### Point defects in crystals that contain phosphorus: distance to the site's neighbours and change in volume per atom

We calculated the distance to the site's neighbours and change in volume per atom of 18 point defects in crystals that contain phosphorus with PBEsol in the unnamed plane-wave code, and the table summarizes the results.

```json
[
  {"crystal": "SrPt3P", "crystal structure": "P4/nmm", "defect": "La-doped, cell of 30 atoms", "mean distance to neighbours (Å)": 3.24, "change in volume (%)": 0.2},
  {"crystal": "Al2In3As2P3", "crystal structure": "R3m", "defect": "25% Te", "mean distance to neighbours (Å)": 2.84, "change in volume (%)": 0.7},
  {"crystal": "Li3P", "crystal structure": "P6_3/mmc", "defect": "5.56% Ge, +2% biaxial strain in the (0001) plane", "mean distance to neighbours (Å)": 2.70, "change in volume (%)": 0.5},
  {"crystal": "In5Sb2P3", "crystal structure": "R3m", "defect": "25% Si", "mean distance to neighbours (Å)": 2.60, "change in volume (%)": -2.8},
  {"crystal": "AlGaIn2As2P2", "crystal structure": "Cm", "defect": "Sn-doped, cell of 32 atoms", "mean distance to neighbours (Å)": 2.58, "change in volume (%)": 0.9},
  {"crystal": "Al2BiP", "crystal structure": "R-3m", "defect": "3.12% Hf, −1.2% biaxial strain in the (0001) plane", "mean distance to neighbours (Å)": 2.58, "change in volume (%)": -0.4},
  {"crystal": "AlP", "crystal structure": "NiAs type", "defect": "6.25% Si", "mean distance to neighbours (Å)": 2.57, "change in volume (%)": 0.8},
  {"crystal": "Ta2Nb2AsP3", "crystal structure": "Cm", "defect": "12.5% Mo", "mean distance to neighbours (Å)": 2.53, "change in volume (%)": -0.5},
  {"crystal": "Ga3In2P5", "crystal structure": "R3m", "defect": "12.5% Hg", "mean distance to neighbours (Å)": 2.49, "change in volume (%)": -0.4},
  {"crystal": "ZnSiP2", "crystal structure": "I-42d", "defect": "10% Sn", "mean distance to neighbours (Å)": 2.48, "change in volume (%)": 1.8},
  {"crystal": "AlInB2P4", "crystal structure": "Amm2", "defect": "Sn-doped, cell of 32 atoms", "mean distance to neighbours (Å)": 2.48, "change in volume (%)": 1.4},
  {"crystal": "ZnSnP2", "crystal structure": "I-42d", "defect": "Mo-doped, cell of 40 atoms", "mean distance to neighbours (Å)": 2.35, "change in volume (%)": -1.0},
  {"crystal": "InP", "crystal structure": "zinc blende", "defect": "Mo-doped, cell of 32 atoms", "mean distance to neighbours (Å)": 2.34, "change in volume (%)": -1.3},
  {"crystal": "In3AsP2", "crystal structure": "Cm", "defect": "16.7% Ru", "mean distance to neighbours (Å)": 2.30, "change in volume (%)": -5.8},
  {"crystal": "RuP2", "crystal structure": "Pnnm", "defect": "25% Co", "mean distance to neighbours (Å)": 2.29, "change in volume (%)": -2.7},
  {"crystal": "Ni3P", "crystal structure": "I-4", "defect": "S-doped, cell of 32 atoms", "mean distance to neighbours (Å)": 2.27, "change in volume (%)": 0.1},
  {"crystal": "AuPO4", "crystal structure": "C2/c", "defect": "6.25% Se", "mean distance to neighbours (Å)": 2.19, "change in volume (%)": 7.6},
  {"crystal": "AlGaPN", "crystal structure": "R3m", "defect": "7.69% Mg", "mean distance to neighbours (Å)": 2.00, "change in volume (%)": -0.2}
]
```

The distance to the site's neighbours ranges from 2.00 Å for AlGaPN with 7.69% Mg to 3.24 Å for La-doped SrPt3P. In this table there is no clear relation between the distance to the site's neighbours and the change in volume per atom. Although the distance to the site's neighbours of In3AsP2 with 16.7% Ru (2.30 Å) is close to that of S-doped Ni3P (2.27 Å), their changes in volume per atom differ clearly, at -5.8 % and 0.1 %.